This table records the calculated net spin moment per atom and lattice parameter c for 9 crystals of the NiAs type. All calculations were done with PBE in the unnamed plane-wave code.

| crystal | net moment per atom (μB) | c (Å) |
|---|---|---|
| CrSb | 1.4 | 5.86 |
| MnAs | 1.4 | 5.50 |
| MnSb | 1.6 | 5.60 |
| CoO | 0.0 | 5.38 |
| TiCu | 0.4 | 4.72 |
| MnO | 0.0 | 5.30 |
| MnSe | 0.0 | 6.17 |
| NiO | 0.0 | 5.05 |
| FeSe | 0.0 | 5.90 |

MnSe gave the largest lattice parameter c of all the crystals listed (6.17 Å), and TiCu gave the smallest lattice parameter c (4.72 Å). The lattice parameter c did not follow the net spin moment per atom in any clear way across these crystals. Splitting the table gave a mean lattice parameter c of 5.24 Å for the 3 crystals that contain oxygen and of 5.62 Å for the rest.